The following table gives 7 films that contain barium together with their mean nearest-neighbour distance and work function, as obtained from PBEsol calculations run in the unnamed code.

| crystal | crystal structure | film | mean nearest-neighbour distance (Å) | work function (eV) |
|---|---|---|---|---|
| Ba5Sn6Pb9(0001) | – | 14 Å, Sn at the surface | 3.279 | 3.317 |
| BaAu5(10-10) | P6/mmm | 4.0 Å | 2.831 | 4.792 |
| Ba5In6Pb9(0001) | – | 14 Å, In at the surface | 3.358 | 3.153 |
| BaPtSi3(100) | I4mm | 4.4 Å | 2.600 | 3.546 |
| Ba5Pb9Sb6(0001) | – | 14 Å, Sb at the surface | 3.300 | 3.452 |
| BaB6(110) | Pm-3m | 12.0 Å | 1.897 | 4.651 |
| BaPb3(0001) | R-3m | 5.7 Å | 3.307 | 2.744 |

Of all the crystals in the table, BaAu5(10-10) has the largest work function, at 4.792 eV, and BaPb3(0001) the smallest work function, at 2.744 eV. Crystals with a larger work function tend to have a smaller mean nearest-neighbour distance, although the trend is not strict. One exception is worth pointing out: BaAu5(10-10) has a larger work function than BaPtSi3(100) (4.792 eV against 3.546 eV), but its mean nearest-neighbour distance is larger, 2.831 Å compared with 2.600 Å. It helps to split the table in two. Of the crystals, 4 contain lead, and their mean work function is 3.167 eV, whereas the other crystals have a mean of 4.330 eV.